Below are the formation energy, maximum zone-centre phonon frequency without LO shift and volume per atom of 8 crystals that contain copper. All values were calculated at the SevenNet-l3i5 level with SevenNet 0.13.0.

| crystal | structure | formation energy (eV/atom) | max. phonon at Γ, no LO shift (cm⁻¹) | volume per atom (Å³) |
|---|---|---|---|---|
| Cu4BiAs3S4 | Pm | -0.159 | 312.43 | 20.910 |
| CoCu3 | Fm-3m | 0.148 | 247.39 | 11.491 |
| ZnNiCu2 | P4/mmm | -0.127 | 268.16 | 11.919 |
| AlCuPtRu2 | I4mm | -0.294 | 362.57 | 13.486 |
| Al2Cu2Pt | R3m | -0.320 | 422.73 | 14.080 |
| AlCu2Ir | Cmmm | -0.179 | 369.26 | 13.396 |
| Co5Cu | C2/m | 0.056 | 262.96 | 10.979 |
| Al3CoCu | P3m1 | -0.439 | 356.06 | 14.202 |

On the whole, the volume per atom runs against the formation energy: where the formation energy is higher, the volume per atom is usually smaller. One departure from the trend: Cu4BiAs3S4 has a higher formation energy than AlCuPtRu2 (-0.159 eV/atom versus -0.294 eV/atom), while its volume per atom is larger (20.910 Å³ versus 13.486 Å³). At the upper end of the volume per atom values is Cu4BiAs3S4 with 20.910 Å³. At the lower end is Co5Cu with 10.979 Å³.